**The density and volume per atom of crystals of space group R3c**

We calculated the density and volume per atom of 14 crystals of space group R3c. The method was PET-OMat-S, and the program was UPET 0.3.1. The results fill the table below.

```
crystal  density (g/cm³)  volume per atom (Å³)
K3SbSe4             3.37                  34.1
TiMnO3              4.50                  11.1
KHgBr3              4.62                  34.5
VFeO3               4.88                  10.5
ScGaO3              4.91                  11.0
TiZnO3              5.03                  10.6
AlGaO3              5.12                   9.4
MgSnO3              5.48                  11.6
CdTiO3              5.86                  11.8
VRuO3               6.34                  10.5
GaInO3              6.70                  11.5
NaTaO3              6.84                  12.2
ScBiO3              7.13                  14.1
Au3PS3              7.64                  22.3
```

The volume per atom and the density show no clear link in this table. Here is how density works. Mean atomic mass goes on top, volume per atom on the bottom. With u and Å³ as units, the ratio times 1.6605 is the density in g/cm³. 11 crystals in the table contain oxygen. Their mean volume per atom is 11.3 Å³. For the rest, it is 30.3 Å³. The volume per atom ranges from 9.4 Å³ for AlGaO3 up to 34.5 Å³ for KHgBr3.